## Table of band gap, density, mean nearest-neighbour distance and formation energy for crystals of space group P-43m

For 13 crystals of space group P-43m, band gap, density, mean nearest-neighbour distance and formation energy were computed at the HSE06 level with the unnamed plane-wave code, as listed below.

```
crystal      band gap (eV)  density (g/cm³)  mean nearest-neighbour distance (Å)  formation energy (eV/atom)
In7Au4Sn              0.00             9.92                                2.850                     -0.2523
MnCd3Te4              1.56             5.41                                2.797                     -0.6326
ZnHg3Te4              0.43             7.28                                2.739                     -0.3606
Na3VTe4               2.00             2.41                                2.728                     -0.6634
InAu4Pd7              0.00            11.66                                2.668                      0.1493
K7LiO4                3.14             2.35                                2.666                     -0.9634
Hf4PdPt3Ge4           1.19            12.25                                2.648                     -1.0817
MgZn7Si4              0.00             4.66                                2.565                      0.0916
Pt4Si5Ge3             0.00             9.46                                2.507                     -0.4286
BeCu3Te4              0.00             6.04                                2.452                     -0.1462
Ga4SbP3               1.09             4.58                                2.422                     -0.3877
KLi7O4                5.63             2.13                                2.064                     -1.5435
Zn3GaN4               0.00             5.67                                1.943                      0.5411
```

A larger band gap tends to go with a lower formation energy in this set. The trend breaks for ZnHg3Te4 and Pt4Si5Ge3. Although the band gap of ZnHg3Te4 is larger, at 0.43 eV against 0.00 eV, its formation energy of -0.3606 eV/atom is higher than the -0.4286 eV/atom of Pt4Si5Ge3. Zn3GaN4 has the highest formation energy in the table, 0.5411 eV/atom, and KLi7O4 the lowest, -1.5435 eV/atom.